Minimum direct gap and volume per atom for a set of crystals of three elements

We consider 12 crystals of three elements. Their minimum direct gap and volume per atom, given in the table, are results of PBE calculations carried out in GPAW 26.7.0.

| crystal | structure | minimum direct gap (eV) | volume per atom (Å³) |
|---|---|---|---|
| Ga3As2P | P6_3mc | 0.5 | 23.0 |
| HfGeTe4 | Cmc2_1 | 0.5 | 31.5 |
| RbAuBr3 | C2/m | 0.8 | 36.6 |
| NbNO | I4_1md | 1.5 | 13.3 |
| Mg4Te3Se | Cm | 2.0 | 32.4 |
| Mg4Te3Se | P-43m | 2.1 | 32.3 |
| Sc3InN4 | P-43m | 2.2 | 14.9 |
| CuScO2 | P6_3/mmc | 2.4 | 13.0 |
| CaY2S4 | spinel | 2.5 | 27.2 |
| NaNbO3 | Amm2 | 3.2 | 12.7 |
| SrAs2O6 | P-31m | 3.5 | 13.0 |
| CsCaBr3 | cubic perovskite | 4.6 | 38.4 |

In this table, the minimum direct gap and the volume per atom show no clear relation to each other. Averaged over the 4 crystals that contain oxygen, the volume per atom is 13.0 Å³. For the remaining crystals the mean is 29.5 Å³.